**Table of band gaps for crystals of space group P4**

The table lists the calculated band gaps of 6 crystals of space group P4, obtained with PBE in GPAW. All crystal structures were relaxed beforehand with PBEsol. The column of mean atomic mass comes from the formula, not from the calculations.

```
crystal    band gap (eV)  mean atomic mass (u)
NbCrS2O10            0.0                 26.36
TaV2PO10             1.3                 33.84
TaNbV2O10            1.7                 38.27
TaV2SbO10            1.6                 40.33
TaV2BiO10            0.5                 46.56
W3MoO12              0.7                 52.47
```

The band gap is largest for TaNbV2O10 (1.7 eV) and smallest for NbCrS2O10 (0.0 eV). In this set, the band gap does not follow the mean atomic mass in any clear way.

PBE usually gives band gaps smaller than those measured.